**Computed minimum direct gap and electron affinity of films with (11-20) faces that contain germanium**

This table covers 16 films with (11-20) faces that contain germanium. The columns give minimum direct gap and electron affinity, calculated with PBEsol using GPAW.

```
crystal         crystal structure              film  minimum direct gap (eV)  electron affinity (eV)
SiGeSn2(11-20)                R3m   8.5 Å, H-capped                    0.906                    3.82
GeSe(11-20)                   R3m            11.7 Å                    0.675                    4.25
SiGeSn(11-20)                P3m1   8.3 Å, H-capped                    1.078                    3.51
ZnGeN2(11-20)                P3m1             4.8 Å                    0.560                    5.08
MgGeSb2(11-20)               P3m1             4.4 Å                    0.963                    4.28
SiGe2Sn(11-20)                R3m   8.2 Å, H-capped                    1.081                    3.52
SiGe(11-20)                  P3m1   3.9 Å, H-capped                    2.066                    2.91
Si2GeSn(11-20)                R3m   8.1 Å, H-capped                    1.030                    3.53
GeTe(11-20)                   R3m             6.2 Å                    0.567                    4.37
Ge2TeS(11-20)                 R3m             8.0 Å                    0.817                    4.10
GeSn2C(11-20)                 R3m             3.9 Å                    0.601                    4.09
Ge(11-20)                P6_3/mmc  10.0 Å, H-capped                    1.215                    3.38
Ge5Sn(11-20)                 P3m1   6.2 Å, H-capped                    1.404                    3.57
GeSn(11-20)                  P3m1   6.5 Å, H-capped                    1.145                    3.77
ZnGeAs2(11-20)                R3m             8.0 Å                    0.487                    4.68
Mg4SiGe(11-20)               R-3m            11.2 Å                    0.165                    3.80
```

The minimum direct gap ranges from 0.165 eV for Mg4SiGe(11-20) to 2.066 eV for SiGe(11-20). As a tendency, a larger minimum direct gap goes with a smaller electron affinity. MgGeSb2(11-20) and Mg4SiGe(11-20) go against the tendency. The minimum direct gap is larger for MgGeSb2(11-20), at 0.963 eV against 0.165 eV. Its electron affinity is still larger, at 4.28 eV against 3.80 eV.